Summary: maximum zone-centre phonon frequency without LO shift, transverse speed of sound, elastic constant C12 and longitudinal speed of sound of crystals of two elements

For 15 crystals of two elements I computed the maximum zone-centre phonon frequency without LO shift, transverse speed of sound, elastic constant C12 and longitudinal speed of sound with PET-OMAD-S in UPET. The table gives the results.

```
crystal	structure	max. phonon at Γ, no LO shift (cm⁻¹)	transverse speed of sound (km/s)	C12 (GPa)	longitudinal speed of sound (km/s)
NaHg2	P6/mmm	128	1.085	33.85	2.178
SiC	zinc blende	781	7.316	134.75	11.723
Ge11Sn	P3m1	275	2.541	35.95	4.409
CdIr4	R-3m	192	2.587	166.13	4.763
Si2B13	R-3m	1009	6.128	149.84	10.402
SiO2	P4_32_12	1166	4.091	2.48	5.233
AgIr3	P4/mmm	214	2.589	126.83	4.713
YIn3	Cu3Au type	163	1.980	43.48	3.624
NaI	rock salt	113	1.517	6.21	2.672
MgRh	CsCl type	284	2.945	92.38	5.330
V2W	cubic Laves	457	2.690	168.14	5.443
Hf3Pt4	I4/mmm	160	1.912	145.68	3.739
InP	wurtzite	321	2.506	48.17	4.662
LaCl3	P6_3/m	211	1.893	8.94	3.396
Ca2Si	antifluorite	222	3.377	21.41	5.993
```

Of all entries, SiO2 shows the highest maximum zone-centre phonon frequency without LO shift, at 1166 cm⁻¹, while the lowest maximum zone-centre phonon frequency without LO shift belongs to NaI, at 113 cm⁻¹. The transverse speed of sound and the maximum zone-centre phonon frequency without LO shift tend to go together: a higher transverse speed of sound mostly comes with a higher maximum zone-centre phonon frequency without LO shift. Compared with InP, AgIr3 has a higher transverse speed of sound (2.589 km/s against 2.506 km/s) and still a maximum zone-centre phonon frequency without LO shift that is lower (214 cm⁻¹ against 321 cm⁻¹).